Using VASP 6.6.1 and TM, we obtained the minimum direct gap, density and formation energy of 8 crystals that contain titanium, listed in the table that follows.

| crystal | structure | minimum direct gap (eV) | density (g/cm³) | formation energy (eV/atom) |
|---|---|---|---|---|
| TiZnGaIr | F-43m | 0.68 | 10.9 | −0.55 |
| SrTiGaIr | F-43m | 0.92 | 9.3 | −0.10 |
| Ti2N2O | I4/mmm | 1.14 | 3.2 | −1.93 |
| MgTiGaIr | F-43m | 1.22 | 9.4 | −0.58 |
| TiSi2C3 | P3m1 | 1.24 | 3.5 | −0.18 |
| BaTiO3 | cubic perovskite | 2.02 | 6.1 | −3.28 |
| TiGeO3 | cubic perovskite | 2.09 | 4.8 | −2.09 |
| HfTiO4 | I4_1md | 2.60 | 7.0 | −3.34 |

Broadly, where the formation energy is higher, the minimum direct gap is smaller. One departure concerns TiSi2C3 and Ti2N2O. With −0.18 eV/atom, TiSi2C3 has a higher formation energy than Ti2N2O with −1.93 eV/atom, but its minimum direct gap is larger: 1.24 eV compared with 1.14 eV.

These results say nothing about whether every crystal here can be made. Some are known only from calculations.